The table below contains 11 crystals of space group P-4m2, together with their maximum zone-centre phonon frequency without LO shift and formation energy as calculated in SevenNet with SevenNet-l3i5. The column of mean atomic mass requires no calculation, as it is determined by the formula.

```
crystal,mean atomic mass (u),"max. phonon at Γ, no LO shift (cm⁻¹)",formation energy (eV/atom)
YTaO4,56,653,-3.0076
LaNbO4,49,615,-2.7637
TiTaO4,49,625,-2.7390
HfSiO4,45,774,-2.6267
Y2I2NCl,80,292,-1.1341
Bi2SeCl2O,97,250,-0.6007
KNaZrN2,36,519,-0.4245
In4AsP3,78,329,-0.2268
Fe2Co3Pt3,109,280,-0.1387
Cu2NF,40,539,-0.0971
TlNiSb2,127,235,0.1702
```

The maximum zone-centre phonon frequency without LO shift is highest for HfSiO4, at 774 cm⁻¹, and lowest for TlNiSb2, at 235 cm⁻¹. On the whole, a higher maximum zone-centre phonon frequency without LO shift goes together with a lower mean atomic mass in this table. One exception concerns YTaO4 and KNaZrN2. The maximum zone-centre phonon frequency without LO shift is higher for YTaO4 (653 cm⁻¹) than for KNaZrN2 (519 cm⁻¹), while the mean atomic mass of YTaO4, at 56 u, is higher than that of KNaZrN2, at 36 u.